## Table of substitution energy and gap between filled and empty levels for point defects in crystals that contain tantalum

The table lists the substitution energy and gap between filled and empty levels of 10 point defects in crystals that contain tantalum, calculated with HSE06 in the unnamed code.

| crystal | crystal structure | defect | substitution energy (eV) | gap between filled and empty levels (eV) |
|---|---|---|---|---|
| LiTaO3 | R3c | Ge-doped, cell of 40 atoms | 9.67 | 1.363 |
| YTaO4 | C2/c | Mo-doped, cell of 24 atoms | 3.88 | 2.046 |
| Ta2O5 | C2/c | Sb-doped, cell of 28 atoms | 5.72 | 4.578 |
| Ta2VO6 | P4_2/mnm | S-doped, cell of 36 atoms | 4.65 | 1.406 |
| Ta3S5 | P1 | As-doped, cell of 32 atoms | 2.19 | 0.000 |
| TaBiO4 | P-1 | Sb-doped, cell of 24 atoms | 0.25 | 4.115 |
| Ta3N5 | Cmcm | Zr-doped, cell of 48 atoms | 1.08 | 0.000 |
| Ca2Ta2O7 | Fd-3m | S-doped, cell of 44 atoms | 4.61 | 3.217 |
| TaNO | C2/m | Na-doped, cell of 48 atoms | 7.21 | 2.451 |
| CaTa4O11 | P6_322 | V-doped, cell of 32 atoms | 2.86 | 3.737 |

In this table, the substitution energy and the gap between filled and empty levels are not related in any clear way. The defects carry no charge, and atoms removed or added are exchanged with the pure elements.